Computed formation energy and density for crystals that contain scandium

For 12 crystals that contain scandium, the table gives formation energy and density as calculated with PBEsol in ABINIT 10.8.3.

| crystal | formation energy (eV/atom) | density (g/cm³) |
|---|---|---|
| ScAl5N6 (P3m1) | -1.5158 | 3.31 |
| ScBN2 (R3m) | -0.8131 | 3.56 |
| ScAl3Ga2N6 (Cm) | -1.2432 | 4.27 |
| Sc3Ge2Cl (P-3m1) | -1.0062 | 4.30 |
| ScAl2GaO6 (R3) | -2.9147 | 4.61 |
| CaSc2Te2Se2 (P2/m) | -1.5545 | 4.68 |
| ScNbGe2O8 (I-4m2) | -2.3668 | 5.10 |
| ScGaN2 (P2/m) | -1.1107 | 5.73 |
| ScAlGaInN4 (P2/m) | -0.8054 | 6.27 |
| ScInN2 (P2/m) | -0.9389 | 6.56 |
| LaScInN3 (I4mm) | -1.0227 | 6.65 |
| LuScInN3 (I4mm) | -1.2739 | 8.47 |

The density does not follow the formation energy in any clear way across these crystals. A mean density of 6.99 g/cm³ belongs to the 4 crystals that contain indium. For the remaining crystals it is 4.45 g/cm³.